Calculations with PBEsol in GPAW supply the density of states near the Fermi level, density and volume per atom of 13 crystals of space group C2/m that contain platinum, and these values make up the table below. Unlike the other columns, the mean atomic mass is not calculated but obtained from the formula of each crystal.

| crystal | DOS within 0.2 eV of the Fermi level (states/eV per atom) | density (g/cm³) | volume per atom (Å³) | mean atomic mass (u) |
|---|---|---|---|---|
| Co2PtSnO4 | 0.27 | 9.48 | 10.8 | 61.96 |
| Al3Pt | 0.33 | 7.50 | 15.3 | 69.01 |
| PtAs2 | 0.35 | 10.52 | 18.1 | 114.97 |
| Cu2AgPt | 0.37 | 12.86 | 13.9 | 107.51 |
| Al4Pt3 | 0.37 | 9.67 | 17.0 | 99.02 |
| Al5CoNi2Pt2 | 0.42 | 9.09 | 12.8 | 70.14 |
| PtGe3Te2Se2 | 0.43 | 7.84 | 21.9 | 103.26 |
| Hf4CdPt | 0.61 | 14.20 | 19.9 | 170.24 |
| Hf4ZnPt | 0.63 | 14.20 | 19.0 | 162.40 |
| MgHf4Pt | 0.65 | 13.02 | 19.8 | 155.56 |
| TaPt2Te2Se4 | 0.69 | 9.02 | 23.4 | 126.91 |
| NbPt2Te2Se4 | 0.75 | 8.46 | 23.0 | 117.13 |
| FeCoPt | 0.94 | 13.63 | 12.6 | 103.29 |

The largest volume per atom in the table belongs to TaPt2Te2Se4 (23.4 Å³), the smallest to Co2PtSnO4 (10.8 Å³). A larger volume per atom is generally accompanied by a higher mean atomic mass in this table. The tendency does not hold in every case. Compare Al3Pt and FeCoPt: the former has the larger volume per atom (15.3 Å³ against 12.6 Å³), but its mean atomic mass is lower (69.01 u against 103.29 u). Averaged over the 3 crystals that contain cobalt, the volume per atom is 12.1 Å³. For the remaining crystals the mean is 19.1 Å³.